Computed transverse speed of sound and band gap of crystals of four elements

Calculations with r2SCAN+rVV10 in VASP gave transverse speed of sound and band gap for 10 crystals of four elements. The table collects the results.

```
crystal	structure	transverse speed of sound (km/s)	band gap (eV)
Y6AlGaC2	Fm-3m	3.88	0.00
MgCdHgTe3	P3m1	1.52	0.68
BaSrTi2O6	Fm-3m	4.68	2.23
AlGaTl2Se4	I-42m	1.62	0.80
Sc2AlInN4	Cmmm	5.26	1.31
YSc2AlN4	P2/m	5.46	0.66
YAlIn2N4	P2/m	3.94	0.76
BaGaO2F	P4/mmm	3.65	1.71
BaScO2F	P4/mmm	3.90	3.65
SrTi2PbO6	Fm-3m	4.12	2.34
```

The transverse speed of sound is highest for YSc2AlN4 (5.46 km/s). It is lowest for MgCdHgTe3 (1.52 km/s). In this table the band gap and the transverse speed of sound show no clear relation. The mean transverse speed of sound is 4.89 km/s for crystals that contain nitrogen. There are 3 of them. The remaining crystals average 3.34 km/s.